Values of band gap and mean nearest-neighbour distance for 11 crystals of space group Amm2 that contain tin. They were calculated in VASP 6.6.1 with r2SCAN. Mean atomic mass comes from the formula alone, not from the calculations.

| crystal | mean atomic mass (u) | band gap (eV) | mean nearest-neighbour distance (Å) |
|---|---|---|---|
| Si6GeSn | 45 | 0.2 | 2.394 |
| CdCu4HgSn2Te8 | 114 | 0.0 | 2.643 |
| GeSnO3 | 48 | 1.9 | 1.959 |
| Ni2Pd4Sn3 | 100 | 0.0 | 2.610 |
| SnPbSb2Cl2O4 | 70 | 2.2 | 2.378 |
| PbSnS2 | 98 | 0.8 | 2.632 |
| Lu3InPt3Sn2 | 162 | 0.0 | 2.838 |
| InCuSn2O6 | 51 | 0.0 | 2.019 |
| Cu2ZnSnSe4 | 78 | 0.0 | 2.425 |
| Ge7Sn | 78 | 0.0 | 2.482 |
| Li8GeSnO8 | 21 | 3.9 | 1.881 |

For mean nearest-neighbour distance, the top value is 2.838 Å, for Lu3InPt3Sn2. The bottom value is 1.881 Å, for Li8GeSnO8. A higher mean atomic mass mostly goes with a larger mean nearest-neighbour distance in this table. Compare InCuSn2O6 with Si6GeSn. InCuSn2O6 has the higher mean atomic mass (51 u against 45 u), but its mean nearest-neighbour distance is smaller (2.019 Å against 2.394 Å).